This entry records the maximum shift of a host atom, defect formation energy and outward shift of the neighbours of 9 point defects in crystals that contain germanium. The values came from SevenNet-l3i5 calculations run in SevenNet.

| crystal | crystal structure | defect | max. shift of a host atom (Å) | defect formation energy (eV) | mean outward shift of neighbours (Å) |
|---|---|---|---|---|---|
| Si3Ge3N8 | C2 | Si vacancy (site 2 of 2), cell of 27 atoms | 0.194 | 10.2 | 0.18 |
| Si3GeO8 | P2/m | Si vacancy (site 1 of 2), cell of 47 atoms | 0.202 | 14.0 | 0.13 |
| TiGeO4 | F-43m | Ge vacancy, cell of 23 atoms | 0.279 | 12.3 | -0.28 |
| Ge | diamond | Ge vacancy, cell of 31 atoms | 0.417 | 1.5 | -0.42 |
| GeSn | Pmma | Ge vacancy, cell of 31 atoms | 0.418 | 0.9 | -0.37 |
| Si2GeSnC2 | P3m1 | Ge vacancy, cell of 23 atoms | 0.443 | -0.1 | -0.41 |
| SiGe4SnN8 | C2/m | N vacancy (next to 3 Ge and 1 Sn), cell of 27 atoms | 0.600 | 1.2 | -0.06 |
| SnGeSiC | Pm | Si vacancy (next to 4 Ge), cell of 23 atoms | 1.623 | 0.4 | -0.50 |
| Si3Ge2C | P3m1 | C vacancy (4-fold site), cell of 35 atoms | 1.827 | -2.3 | -0.22 |

A larger maximum shift of a host atom tended to go with a lower defect formation energy in this table. Against this tendency, the defect formation energy of the Si vacancy in Si3GeO8 (14.0 eV) was higher than that of the Si vacancy in Si3Ge3N8 (10.2 eV), even though the Si vacancy in Si3GeO8 had the larger maximum shift of a host atom (0.202 Å against 0.194 Å). Mean maximum shift of a host atom: 1.298 Å for the 3 crystals that contain carbon, 0.352 Å for the others. Of the crystals in the table, the C vacancy in Si3Ge2C had the largest maximum shift of a host atom (1.827 Å) and the Si vacancy in Si3Ge3N8 the smallest maximum shift of a host atom (0.194 Å). Energies of the neutral defects were referenced to the pure elements, with which atoms were exchanged.